This table gives calculated density of states near the Fermi level and mean nearest-neighbour distance for 10 films with (111) faces. The calculations used PBEsol and were run in VASP 6.6.1.

\begin{tabular}{lrrrr}
\hline
crystal & crystal structure & film & DOS within 0.2 eV of the Fermi level (states/eV per atom) & mean nearest-neighbour distance (Å) \\
\hline
Ta2V7(111) & – & 8 Å, Ta at the surface & 1.494 & 2.492 \\
Ga2Au(111) & – & 10 Å, Ga at the surface & 0.423 & 2.622 \\
Ag(111) & – & 9 Å, Ag at the surface & 0.305 & 2.846 \\
CoSi2(111) & – & 12 Å, Si at the surface & 0.518 & 2.282 \\
Cu(111) & fcc & 12.4 Å & 0.312 & 2.512 \\
Au(111) & bcc & 13.1 Å & 0.268 & 2.736 \\
TiPd3(111) & Cu3Au type & 6.7 Å & 0.482 & 2.663 \\
V2Cr7(111) & – & 7 Å, V at the surface & 1.066 & 2.327 \\
Ni3Ge(111) & Cu3Au type & 4.1 Å & 1.479 & 2.436 \\
FeRu(111) & – & 8 Å, Ru at the surface & 1.242 & 2.407 \\
\hline
\end{tabular}

The density of states near the Fermi level mostly goes down as the mean nearest-neighbour distance goes up. Ta2V7(111) and CoSi2(111) go against this. Ta2V7(111) has the larger mean nearest-neighbour distance (2.492 Å against 2.282 Å), yet its density of states near the Fermi level is higher (1.494 states/eV per atom against 0.518 states/eV per atom). Compare Ta2V7(111) and Cu(111). Their mean nearest-neighbour distance is nearly equal, 2.492 Å and 2.512 Å, while their density of states near the Fermi level clearly differs, 1.494 states/eV per atom and 0.312 states/eV per atom.